Crystals of space group Cmmm compared by formation energy and mean nearest-neighbour distance

I calculated the formation energy and mean nearest-neighbour distance for 10 crystals of space group Cmmm with revPBE, using SIESTA, and put the results in the table below.

| crystal | formation energy (eV/atom) | mean nearest-neighbour distance (Å) |
|---|---|---|
| TiMo | −0.070 | 2.697 |
| TiSi | −0.507 | 2.647 |
| NbVS4 | −0.884 | 2.381 |
| ZrTi3N4 | −1.754 | 2.155 |
| FeSnF4 | −2.071 | 2.155 |
| TaNbO4 | −2.529 | 2.038 |
| NbRu3O8 | −1.368 | 1.983 |
| GeSnO4 | −1.372 | 1.979 |
| HfSiO4 | −2.712 | 1.874 |
| SiGeO4 | −1.808 | 1.838 |

There is a general tendency for the formation energy to be higher where the mean nearest-neighbour distance is larger, with some exceptions. FeSnF4 doesn't fit that tendency. Its mean nearest-neighbour distance is larger than that of GeSnO4 (2.155 Å against 1.979 Å), yet its formation energy is lower (−2.071 eV/atom against −1.372 eV/atom). TiMo has the highest formation energy in the table (−0.070 eV/atom), and HfSiO4 has the lowest formation energy (−2.712 eV/atom). Taking the 3 crystals that contain titanium as one group, their mean formation energy is −0.777 eV/atom, while the other crystals average −1.821 eV/atom.